### Table of formation energy, density and volume per atom for crystals of two elements

For each of the 10 crystals of two elements below, the formation energy, density and volume per atom were calculated with PBEsol, using the unnamed plane-wave code.

```
crystal,formation energy (eV/atom),density (g/cm³),volume per atom (Å³)
InSb (Cmcm),-0.020,7.26,27.07
Be2C (antifluorite),-0.259,2.49,6.68
Ti3Al (P6_3/mmc),-0.284,4.39,16.14
CoGe (C2/m),-0.292,8.52,12.82
Na3Bi (P6_3/mmc),-0.388,3.77,30.57
PbSe (Cmcm),-0.488,8.60,27.62
FeSi2 (P4/mmm),-0.509,5.08,12.20
TaC (rock salt),-0.677,14.64,10.94
ScPd (CsCl type),-0.897,7.21,17.43
V2O5 (C2/m),-2.189,3.40,12.68
```

No clear trend links the formation energy to the volume per atom among these crystals. Although the volume per atom is nearly equal for CoGe and V2O5 (12.82 Å³ against 12.68 Å³), their formation energy differs markedly: −0.292 eV/atom against −2.189 eV/atom.